Calculated mean nearest-neighbour distance, density and formation energy for crystals that contain silicon

The table below lists the mean nearest-neighbour distance, density and formation energy of 9 crystals that contain silicon, all calculated with PET-MAD-S 1.6 in UPET 0.3.1.

```
crystal     structure  mean nearest-neighbour distance (Å)  density (g/cm³)  formation energy (eV/atom)
TiTaSi2Ge2         C2                                2.575              8.0                     −0.3955
ZrSi3Ge4         P3m1                                2.438              4.2                      0.1340
Cu2HgSiS4         I-4                                2.245              5.2                     −0.4936
ZnSiCl6            P3                                2.208              2.9                     −1.1253
Ca2Cd6SiGe       P4mm                                2.789              6.1                     −0.1662
TaSiGe           Fdd2                                2.587             10.3                     −0.3106
TiSi8SnC10        R3m                                1.900              3.8                     −0.1434
Si3Ge3N8         Imm2                                1.850              5.4                     −0.5802
InSi            I-4m2                                2.760              5.6                      0.4445
```

On the whole, the mean nearest-neighbour distance goes up with the density: where the density is higher, the mean nearest-neighbour distance tends to be larger too. The tendency does not hold everywhere. Compare TiTaSi2Ge2 and InSi: the density is 8.0 g/cm³ for TiTaSi2Ge2 and 5.6 g/cm³ for InSi, while the mean nearest-neighbour distance is 2.575 Å for TiTaSi2Ge2 and 2.760 Å for InSi, so the mean nearest-neighbour distance of TiTaSi2Ge2 is smaller. Among the crystals that contain germanium, 5 in all, the mean density is 6.8 g/cm³, while the remaining crystals average 4.4 g/cm³. The highest density belongs to TaSiGe (10.3 g/cm³). The lowest density belongs to ZnSiCl6 (2.9 g/cm³).